Computed formation energy, density and mean nearest-neighbour distance of selected crystals of space group P4/mmm

Table contents: formation energy, density and mean nearest-neighbour distance of 6 crystals of space group P4/mmm, from PET-OMat-S calculations performed with UPET 0.3.1.

```
crystal	formation energy (eV/atom)	density (g/cm³)	mean nearest-neighbour distance (Å)
Fe9PdPt2	-0.033	10.6	2.64
Cs2ScAuI6	-1.205	4.7	3.11
KLaZr2Se6	-1.350	4.8	2.82
In4NiAg	-0.083	7.7	2.74
MnAl2Cu	-0.271	5.4	2.60
CaPbBi2	-0.365	8.8	3.49
```

In most cases the density is higher where the formation energy is higher. Cs2ScAuI6 deviates from this trend: its formation energy (-1.205 eV/atom) exceeds that of KLaZr2Se6 (-1.350 eV/atom), yet its density (4.7 g/cm³) is lower than that of KLaZr2Se6 (4.8 g/cm³).